We calculated the distance to the site's neighbours, maximum gap near the Fermi level and change in volume per atom of 12 point defects in crystals that contain nitrogen with PBE, using VASP, and collected the results in the table.

```
crystal,crystal structure,defect,mean distance to neighbours (Å),max. gap near the Fermi level (eV),change in volume (%)
Sc5In2N7,R-3m,20% Ti,2.1953,0.22,-2.51
Sc4In3N7,R-3m,8.33% Ti,2.1951,0.38,-1.00
Sc2InN3,I4/mmm,"O-doped, cell of 30 atoms",2.3545,0.69,0.03
Sc3Al2N5,R-3m,"Ge-doped, cell of 40 atoms",2.1032,0.31,0.27
Al2InN3,Cmc2_1,"Cd-doped, cell of 36 atoms",2.2829,1.93,0.37
Y2ScInN4,I-4m2,"Hg-doped, cell of 32 atoms",2.4799,0.39,0.59
ScInN2,C2,"Zr-doped, cell of 36 atoms",2.2645,1.64,0.59
Sc2AlInN4,C2/m,"Zn-doped, cell of 32 atoms",2.2896,1.72,1.19
AlN,wurtzite,"Ge-doped, −1.5% biaxial strain in the (0001) plane, cell of 36 atoms",2.0268,3.22,1.29
AlGa2N3,R3,"Ge-doped, cell of 24 atoms",1.9499,1.94,2.52
Mg3Al2N4,C2/c,16.7% Na,2.5023,2.75,2.87
Si3Ge3N8,Imm2,"Sb-doped, cell of 28 atoms",2.1022,1.82,5.32
```

There is a clear tendency in the table. Crystals whose maximum gap near the Fermi level is larger usually have a change in volume per atom that is larger. One pair that goes against it is Ge-doped AlN (maximum gap near the Fermi level 3.22 eV, change in volume per atom 1.29 %) and Sb-doped Si3Ge3N8 (maximum gap near the Fermi level 1.82 eV, change in volume per atom 5.32 %). Ge-doped AlN has the larger maximum gap near the Fermi level, yet its change in volume per atom is smaller. The 7 crystals that contain scandium have a mean maximum gap near the Fermi level of 0.76 eV, the others one of 2.33 eV. Ge-doped AlN has the largest maximum gap near the Fermi level, 3.22 eV, and Sc5In2N7 with 20% Ti the smallest, 0.22 eV.